### Calculated formation energy and volume per atom of crystals of four elements

I calculated the formation energy and volume per atom of 14 crystals of four elements with revPBE, using SIESTA, and collected the results in the table below. Calculations of this kind do not show whether all of these crystals can be made, and some of them exist only on paper.

```
crystal      structure  formation energy (eV/atom)  volume per atom (Å³)
TiCdSi2O7           C2                      −2.359                11.925
HfTi2Pb3O9        Cmmm                      −2.303                13.430
ZrHfTi6N8         Amm2                      −1.762                10.464
ZrTaNb2N4          R3m                      −1.223                11.258
Mg2ZnCdSe4          Pm                      −0.973                27.557
Zr3Ti4NbSi8       Pmm2                      −0.485                16.415
HfTiSi2Ge2        F222                      −0.407                16.544
NbRe2WP4          Pmm2                      −0.396                14.900
Ca2MgNi3H9       P-3m1                      −0.348                 8.540
NiPdSiGe        Pmn2_1                      −0.347                14.791
Ta3WMoC5          Imm2                      −0.343                11.016
GaIn2As2P         Imm2                      −0.290                27.561
CaMg2Ni3H9       P-3m1                      −0.245                 8.094
GeSnSb4Te8        P2/m                      −0.036                32.213
```

Across this table, the volume per atom shows no clear dependence on the formation energy. I split the table into the 3 crystals that contain nickel and the others. The mean volume per atom is 10.475 Å³ for the first group and 17.571 Å³ for the second. Of all the crystals here, GeSnSb4Te8 has the largest volume per atom (32.213 Å³) and CaMg2Ni3H9 the smallest volume per atom (8.094 Å³).